Below are the elastic constant C11 and lattice parameter a of 8 crystals with the bcc structure, each calculated with rev-vdW-DF2 using CP2K.

```
crystal	C11 (GPa)	a (Å)
Mo	472.46	3.1570
Ta	272.53	3.3009
Nb	254.65	3.3033
Au	148.36	3.2796
Ag	91.09	3.2783
In	35.77	3.8061
Tl	34.81	3.9371
Rb	4.98	5.5822
```

- The highest elastic constant C11 in the table belongs to Mo, at 472.46 GPa, and the lowest to Rb, at 4.98 GPa.
- Where the elastic constant C11 is higher, the lattice parameter a is usually smaller.
- Ta and Ag do not fit the tendency. With 272.53 GPa against 91.09 GPa, Ta has the higher elastic constant C11, while its lattice parameter a of 3.3009 Å is larger than the 3.2783 Å of Ag.